The table lists the maximum atomic spin moment and degree of spin polarisation near the Fermi level of 10 crystals of space group Cmmm. All values were calculated with WC in GPAW. Before these calculations, the structures were relaxed with another method. That method was PBEsol.

```
crystal    max. spin moment of an atom (μB)  degree of spin polarisation (%)
HfVSe4                                 1.29                             82.0
MoTeO4                                 1.55                             74.1
Ni5Pd2Pt                               0.77                             71.0
Fe2Ni5Pt                               2.86                             58.2
MnNi7                                  2.91                             36.8
Fe3Ni2Pt                               2.65                             33.7
MnPt7                                  3.51                             22.6
Mn4AlGaB4                              0.29                             21.6
MnPd7                                  3.69                             11.5
AlGaFe4B4                              1.20                             10.5
```

Knowing the maximum atomic spin moment of a crystal here says little about its degree of spin polarisation near the Fermi level.